Calculation setup: PET-OMat-S, code UPET 0.3.1. The table gives distance to the site's neighbours, substitution energy and change in volume per atom for 12 cadmium-doped crystals.

| crystal | crystal structure | defect | mean distance to neighbours (Å) | substitution energy (eV) | change in volume (%) |
|---|---|---|---|---|---|
| AlGa2PN2 | Cm | Cd-doped, cell of 24 atoms | 2.33 | 1.216 | 1.86 |
| Ga3In5Ir4 | P-43m | Cd-doped, cell of 24 atoms | 2.81 | 0.570 | 1.17 |
| Li2S | antifluorite | Cd-doped, cell of 48 atoms | 2.55 | 2.366 | 1.81 |
| Mg2VBr6 | P-31m | Cd-doped, cell of 27 atoms | 2.79 | 1.887 | 1.33 |
| Al2Ga3N5 | Cm | Cd-doped, cell of 30 atoms | 2.22 | 5.190 | 3.42 |
| GaInAsP | P3m1 | Cd-doped, cell of 32 atoms | 2.59 | 0.528 | -0.53 |
| AlCuO2 | R-3m | Cd-doped, cell of 28 atoms | 2.23 | 6.076 | 5.92 |
| AlCuS2 | I-42d | Cd-doped, cell of 32 atoms | 2.53 | 0.747 | 2.39 |
| Ga3In3As5P | R3 | Cd-doped, cell of 48 atoms | 2.62 | 0.528 | -0.17 |
| ScAl2GaN4 | Pm | Cd-doped, cell of 32 atoms | 2.22 | 3.202 | 2.64 |
| AlGa3As2P2 | Cm | Cd-doped, cell of 32 atoms | 2.59 | 0.992 | 1.32 |
| ZnS | P6_3mc | Cd-doped, cell of 32 atoms | 2.51 | 0.527 | 1.66 |

There is an inverse tendency between distance to the site's neighbours and change in volume per atom. Where the distance to the site's neighbours is larger, the change in volume per atom is mostly smaller. Cd-doped Mg2VBr6 goes against this: its distance to the site's neighbours is larger than that of Cd-doped GaInAsP (2.79 Å against 2.59 Å), yet its change in volume per atom is larger (1.33 % against -0.53 %). All defects are neutral. Energies refer to atoms exchanged with the pure elements.